**Indium-doped crystals and their computed change in volume per atom and maximum gap near the Fermi level**

For 9 indium-doped crystals, we calculated change in volume per atom and maximum gap near the Fermi level with PBEsol as implemented in Quantum ESPRESSO, and the results are collected below.

| crystal | crystal structure | defect | change in volume (%) | max. gap near the Fermi level (eV) |
|---|---|---|---|---|
| Si4GeC5 | P3m1 | In-doped, cell of 40 atoms | 1.6 | 0.81 |
| GeO2 | P4_2/mnm | In-doped, cell of 24 atoms | 5.1 | 1.44 |
| Al2CdS4 | I-4 | In-doped, cell of 35 atoms | 1.5 | 2.10 |
| Ga3AlN4 | Pm | In-doped, cell of 32 atoms | 2.0 | 2.13 |
| Sc2CdO4 | R3m | In-doped, cell of 28 atoms | 1.0 | 2.59 |
| MgO | wurtzite | In-doped, cell of 36 atoms | 2.8 | 2.78 |
| CsCdF3 | cubic perovskite | In-doped, cell of 40 atoms | 0.9 | 2.83 |
| SiGeO4 | I4_1md | In-doped, cell of 36 atoms | 3.4 | 2.91 |
| ZrHfTi2O8 | Pm | In-doped, cell of 24 atoms | 4.0 | 3.43 |

Looking at the maximum gap near the Fermi level, In-doped ZrHfTi2O8 sits at the top with 3.43 eV, while In-doped Si4GeC5 is at the bottom with 0.81 eV. Knowing the change in volume per atom of a crystal here tells you little about its maximum gap near the Fermi level. The 3 crystals that contain germanium have a mean maximum gap near the Fermi level of 1.72 eV, and the others one of 2.64 eV.